Using LAMMPS with rigid-ion Morse, the maximum zone-centre phonon frequency without LO shift, elastic constant C11, longitudinal speed of sound and mean nearest-neighbour distance were calculated for 7 crystals of space group R3, and the table below presents them side by side.

```json
[
  {"crystal": "CrFe3O6", "max. phonon at Γ, no LO shift (cm⁻¹)": 853, "C11 (GPa)": 386.90, "longitudinal speed of sound (km/s)": 8.37, "mean nearest-neighbour distance (Å)": 1.9160},
  {"crystal": "Ti2ZnNiO6", "max. phonon at Γ, no LO shift (cm⁻¹)": 800, "C11 (GPa)": 333.82, "longitudinal speed of sound (km/s)": 7.38, "mean nearest-neighbour distance (Å)": 1.9233},
  {"crystal": "MgTi2CoO6", "max. phonon at Γ, no LO shift (cm⁻¹)": 793, "C11 (GPa)": 319.85, "longitudinal speed of sound (km/s)": 7.78, "mean nearest-neighbour distance (Å)": 1.9292},
  {"crystal": "ZrTiCo2O6", "max. phonon at Γ, no LO shift (cm⁻¹)": 788, "C11 (GPa)": 295.94, "longitudinal speed of sound (km/s)": 6.66, "mean nearest-neighbour distance (Å)": 1.9875},
  {"crystal": "Zr2FeCuO6", "max. phonon at Γ, no LO shift (cm⁻¹)": 826, "C11 (GPa)": 291.24, "longitudinal speed of sound (km/s)": 6.52, "mean nearest-neighbour distance (Å)": 2.0112},
  {"crystal": "BaFe2SnO6", "max. phonon at Γ, no LO shift (cm⁻¹)": 802, "C11 (GPa)": 279.11, "longitudinal speed of sound (km/s)": 6.15, "mean nearest-neighbour distance (Å)": 2.0386},
  {"crystal": "MnZnSn2O6", "max. phonon at Γ, no LO shift (cm⁻¹)": 744, "C11 (GPa)": 275.39, "longitudinal speed of sound (km/s)": 5.85, "mean nearest-neighbour distance (Å)": 2.0279}
]
```

A general trend links the two properties, in that a higher elastic constant C11 usually comes with a higher longitudinal speed of sound. Ti2ZnNiO6 and MgTi2CoO6 run against this tendency. Ti2ZnNiO6 has the higher elastic constant C11 (333.82 GPa against 319.85 GPa), while its longitudinal speed of sound of 7.38 km/s is lower than the 7.78 km/s of MgTi2CoO6.